For 9 films that contain silicon, the work function, density of states near the Fermi level and surface energy given below were obtained from r2SCAN calculations performed in GPAW 26.7.0.

| crystal | crystal structure | film | work function (eV) | DOS within 0.2 eV of the Fermi level (states/eV per atom) | surface energy (J/m²) |
|---|---|---|---|---|---|
| SrSi2(110) | I4_1/amd | 4.7 Å | 2.89 | 0.36 | 0.7 |
| Pt2SiGe(100) | Pmma | 7.4 Å | 4.99 | 0.24 | 0.7 |
| Si3C(11-20) | P3m1 | 8.5 Å | 4.87 | 0.12 | 0.9 |
| CaSi2(11-20) | R-3m | 3.8 Å | 3.02 | 0.34 | 1.0 |
| PdPtSi2(010) | P2_1/m | 7.1 Å | 4.86 | 0.34 | 1.5 |
| NbSi2(0001) | P6_422 | 8.8 Å | 3.99 | 0.72 | 2.4 |
| HfSi(001) | Pnma | 5.2 Å | 4.16 | 0.86 | 2.5 |
| TiSi(100) | Pnma | 12.9 Å | 2.88 | 0.47 | 2.5 |
| CoNiSi2(010) | Pmc2_1 | 17.3 Å | 4.15 | 0.37 | 3.2 |

The data show a tendency for the density of states near the Fermi level to be higher in crystals whose surface energy is higher. CoNiSi2(010) and NbSi2(0001) depart from this tendency. CoNiSi2(010) has the higher surface energy (3.2 J/m² against 2.4 J/m²), yet its density of states near the Fermi level (0.37 states/eV per atom) is lower than that of NbSi2(0001) (0.72 states/eV per atom).